We start with 18 crystals that contain oxygen. Their Young's modulus, density and Debye temperature were calculated with MACE-MPA-0 in MACE 0.3.16, and the table shows the results. The column with the mean atomic mass follows from the formula alone, not from the calculations.

<table>
<tr><th>crystal</th><th>Young's modulus (GPa)</th><th>density (g/cm³)</th><th>elastic Debye temperature (K)</th><th>mean atomic mass (u)</th></tr>
<tr><td>MgSn5O6 (Cm)</td><td>35</td><td>5.3</td><td>197.86</td><td>59.5</td></tr>
<tr><td>AlInP6O18 (P1)</td><td>107</td><td>3.0</td><td>538.80</td><td>23.7</td></tr>
<tr><td>SrO (P6_3/mmc)</td><td>76</td><td>4.1</td><td>320.99</td><td>51.8</td></tr>
<tr><td>TaNbBi2O8 (P2)</td><td>115</td><td>8.2</td><td>322.55</td><td>68.3</td></tr>
<tr><td>LuHf2NbO8 (Cmm2)</td><td>232</td><td>8.1</td><td>471.34</td><td>62.7</td></tr>
<tr><td>Al3Ga4InO12 (R3)</td><td>243</td><td>5.6</td><td>632.80</td><td>33.3</td></tr>
<tr><td>SiGeSO3 (P1)</td><td>57</td><td>2.9</td><td>365.88</td><td>30.1</td></tr>
<tr><td>Mg2Al3GaO8 (Cm)</td><td>163</td><td>3.8</td><td>617.35</td><td>23.4</td></tr>
<tr><td>LaCr2BO6 (R32)</td><td>134</td><td>5.2</td><td>461.49</td><td>35.0</td></tr>
<tr><td>Ca3CO (Pm-3m)</td><td>82</td><td>2.6</td><td>447.84</td><td>29.6</td></tr>
<tr><td>CsPd2O3 (R-3m)</td><td>50</td><td>5.6</td><td>227.35</td><td>65.6</td></tr>
<tr><td>HfWO5 (C2)</td><td>165</td><td>8.3</td><td>397.87</td><td>63.2</td></tr>
<tr><td>BaSnO3 (R-3)</td><td>87</td><td>6.0</td><td>304.10</td><td>60.8</td></tr>
<tr><td>LaTiAlPbO6 (P4/nmm)</td><td>256</td><td>7.2</td><td>542.35</td><td>51.7</td></tr>
<tr><td>SiSnN2O (Cc)</td><td>109</td><td>4.1</td><td>434.45</td><td>38.2</td></tr>
<tr><td>LaNbGe2O8 (I-4m2)</td><td>144</td><td>5.3</td><td>450.20</td><td>42.1</td></tr>
<tr><td>NiCu5O8 (R-3m)</td><td>105</td><td>5.8</td><td>393.44</td><td>36.0</td></tr>
<tr><td>AlIn3Cu4O8 (P2/m)</td><td>111</td><td>5.9</td><td>373.29</td><td>47.1</td></tr>
</table>

A higher Young's modulus and a higher Debye temperature tend to go together in these crystals, even if not every crystal fits the pattern. Not every pair follows this pattern. Compare TaNbBi2O8 and Ca3CO: TaNbBi2O8 has the higher Young's modulus, 115 GPa to 82 GPa, and still its Debye temperature, 322.55 K, is lower than the 447.84 K of Ca3CO. HfWO5 and AlInP6O18 likewise do not follow this pattern. With 165 GPa, HfWO5 has a higher Young's modulus than AlInP6O18, which has 107 GPa, but the Debye temperature of HfWO5 (397.87 K) is lower than that of AlInP6O18 (538.80 K). It helps to split the table in two. Of the crystals, 5 contain aluminium, and their mean Debye temperature is 540.92 K, whereas the other crystals have a mean of 368.87 K. A word of caution: calculations like these say nothing about whether every crystal here can be made, and some of them are known only on paper.